Films that contain zirconium: ionisation energy and minimum direct gap

The following values of the ionisation energy and minimum direct gap refer to 12 films that contain zirconium and were obtained from PBE calculations performed with CP2K 2026.2. The crystal structures had been relaxed with PBEsol before these calculations were performed.

| crystal | crystal structure | film | ionisation energy (eV) | minimum direct gap (eV) |
|---|---|---|---|---|
| ZrTiO4(100) | Pmn2_1 | 3.9 Å | 7.7 | 4.24 |
| CaSc2ZrO6(010) | P2_1/c | 7.7 Å | 6.2 | 3.79 |
| ZrO2(100) | P4_2/nmc | 7.2 Å | 6.0 | 3.56 |
| ZrGeO4(100) | I-4m2 | 3.8 Å | 7.7 | 3.34 |
| Zr5Ti5Se2O18(100) | – | 10 Å, Se at the surface | 7.0 | 2.10 |
| Zr5Si5S4O16(001) | – | 13 Å, S at the surface | 5.9 | 1.67 |
| Li2ZrN2(10-11) | P-3m1 | 10.0 Å | 3.6 | 1.49 |
| Zr5Se2O8(101) | – | 15 Å, Se at the surface | 6.0 | 1.34 |
| ZrTiS4(010) | P2_1/m | 7.3 Å | 6.1 | 1.05 |
| Zr5Si5Se4O16(001) | – | 13 Å, Se at the surface | 4.6 | 0.78 |
| ZrSiC2(10-10) | P6_3mc | 8.5 Å | 3.1 | 0.50 |
| ZrCdN2(10-10) | R-3m | 3.8 Å | 4.4 | 0.39 |

- The largest minimum direct gap in the table belongs to ZrTiO4(100) (4.24 eV), the smallest to ZrCdN2(10-10) (0.39 eV).
- For most pairs of crystals in the table, the one with the larger minimum direct gap also has the higher ionisation energy.
- One departure from this pattern concerns Zr5Si5S4O16(001) and ZrTiS4(010). The minimum direct gap of Zr5Si5S4O16(001) is larger (1.67 eV against 1.05 eV), while its ionisation energy is lower (5.9 eV against 6.1 eV).
- A further exception is CaSc2ZrO6(010), whose minimum direct gap is larger than that of ZrGeO4(100) (3.79 eV against 3.34 eV), yet whose ionisation energy, at 6.2 eV, is lower than the 7.7 eV found for ZrGeO4(100).